Calculations with CHGNet 0.3.0 in the chgnet package provided the volume per atom and density of the 8 crystals of space group Fd-3m collected in the following table.

| crystal | volume per atom (Å³) | density (g/cm³) |
|---|---|---|
| CoNi | 10.8 | 9.0 |
| Cu | 12.5 | 8.5 |
| Ta2Cd2O7 | 13.2 | 8.0 |
| Ga3O4 | 11.3 | 5.7 |
| CsAlO2 | 17.3 | 4.6 |
| CsSb2Se6 | 34.0 | 4.6 |
| RbAlO2 | 16.6 | 3.6 |
| KAlO2 | 16.4 | 2.5 |

A higher density is, for the most part, accompanied by a smaller volume per atom. A counterexample is provided by CsSb2Se6 and KAlO2. With a density of 4.6 g/cm³, CsSb2Se6 exceeds the 2.5 g/cm³ of KAlO2 in this respect, yet its volume per atom is larger: 34.0 Å³, as opposed to 16.4 Å³ for KAlO2.

The higher density of CsSb2Se6 compared with KAlO2, despite its larger volume per atom, follows from its greater mean atomic mass, 94.5 u as opposed to 24.5 u. Density being mean atomic mass over volume per atom, the heavier atoms more than compensate for the additional space. For the crystals KAlO2 16.4 Å³, RbAlO2 16.6 Å³, CsAlO2 17.3 Å³, related by substitution of one element down a group of the periodic table, each step brings an increase in the volume per atom. Of all the entries, CsSb2Se6 shows the largest volume per atom (34.0 Å³), while CoNi shows the smallest volume per atom (10.8 Å³).